This table gives calculated band gap and ionisation energy for 11 films with (010) faces. The calculations used HSE06 and were run in VASP 6.6.1. Before the calculations, each structure was relaxed with PBEsol.

```
crystal         crystal structure    film  band gap (eV)  ionisation energy (eV)
RuAs2(010)                   Pnnm  12.3 Å           0.90                   5.554
Sb4Te3Se3(010)               C2/m   8.3 Å           1.35                   5.242
Al5InP6(010)                   Cm  17.6 Å           1.82                   6.111
Al4AsP3(010)                   Cm   7.8 Å           2.02                   6.150
Al4SbAs2P(010)                 Cm   4.1 Å           2.52                   6.033
AlAgSeS(010)                   Cc   4.1 Å           3.55                   6.776
SnSiO4(010)                P2_1/c   6.8 Å           3.77                   9.123
LaYSc2O6(010)                  Cm   6.9 Å           3.86                   5.361
La2ScInO6(010)             P2_1/c   8.5 Å           4.06                   6.478
CsPbBr3(010)                 Pnma   9.1 Å           4.11                   6.528
TiO2(010)                    Pbca   4.6 Å           5.07                   9.195
```

As a rule, a higher ionisation energy comes with a larger band gap here, with some exceptions. Al4AsP3(010) and LaYSc2O6(010) are an exception. Al4AsP3(010) has a higher ionisation energy than LaYSc2O6(010) (6.150 eV and 5.361 eV), but a smaller band gap (2.02 eV and 3.86 eV). The highest ionisation energy belongs to TiO2(010) (9.195 eV), the lowest ionisation energy to Sb4Te3Se3(010) (5.242 eV).